Degree of spin polarisation near the Fermi level, net spin moment per atom, density of states near the Fermi level and lattice parameter a across a set of crystals of space group P-6m2 that contain tellurium

Calculations with PBE+D3(BJ) in VASP provide the degree of spin polarisation near the Fermi level, net spin moment per atom, density of states near the Fermi level and lattice parameter a of the 8 crystals of space group P-6m2 that contain tellurium gathered in the table below.

```
crystal    degree of spin polarisation (%)  net moment per atom (μB)  DOS within 0.2 eV of the Fermi level (states/eV per atom)   a (Å)
VSnTe2S2                                18                       0.1                                                       0.31  3.5800
TiMoTe2S2                               31                       0.0                                                       0.66  3.4011
TiTeS                                   25                       0.0                                                       0.77  3.4078
VGaTe4                                  28                       0.1                                                       0.78  3.6827
NbVTe4                                  16                       0.1                                                       0.71  3.5842
VInTe2Se2                               13                       0.2                                                       0.65  3.7130
VWTe2S2                                 34                       0.2                                                       0.39  3.2678
VInTe4                                  11                       0.2                                                       0.73  3.8224
```

The largest lattice parameter a in the table belongs to VInTe4 and the smallest to VWTe2S2, the two values being 3.8224 Å and 3.2678 Å. The degree of spin polarisation near the Fermi level and the lattice parameter a tend to run in opposite directions: where the degree of spin polarisation near the Fermi level is higher, the lattice parameter a is mostly smaller. The tendency does not hold everywhere. Compared with VSnTe2S2, VGaTe4 has the higher degree of spin polarisation near the Fermi level (28 % against 18 %) but a lattice parameter a that is larger, 3.6827 Å against 3.5800 Å. A mean lattice parameter a of 3.4142 Å is found for the 4 crystals that contain sulfur, and of 3.7006 Å for the rest.